**Maximum atomic spin moments of crystals that contain tellurium**

Listed here are 8 crystals that contain tellurium together with their maximum atomic spin moments. The calculations used LDA as implemented in GPAW 26.7.0. Before these calculations, all structures had been relaxed with rev-vdW-DF2. Unlike the other columns, the mean atomic mass needs no calculation beyond the formula.

| crystal | max. spin moment of an atom (μB) | mean atomic mass (u) |
|---|---|---|
| MnGeBi2Te5 (P3m1) | 4.016 | 132 |
| Mn2TeSeS2 (Pm) | 2.571 | 63 |
| CrGeTe3 (R-3) | 2.811 | 101 |
| VMoTeSe3 (P3m1) | 0.573 | 85 |
| VMoTe2Se2 (P3m1) | 0.562 | 93 |
| Re2Te3Se (P3m1) | 0.000 | 139 |
| ReWTe2Se2 (P3m1) | 0.027 | 131 |
| VGe2SbTe5 (P3m1) | 1.987 | 106 |

Sorting the table by maximum atomic spin moment leaves the mean atomic mass without any clear pattern. Split by whether they contain selenium, the crystals differ in mean maximum atomic spin moment: 0.747 μB for those 5, 2.938 μB for the others. Of all entries, MnGeBi2Te5 has the largest maximum atomic spin moment (4.016 μB) and Re2Te3Se the smallest (0.000 μB).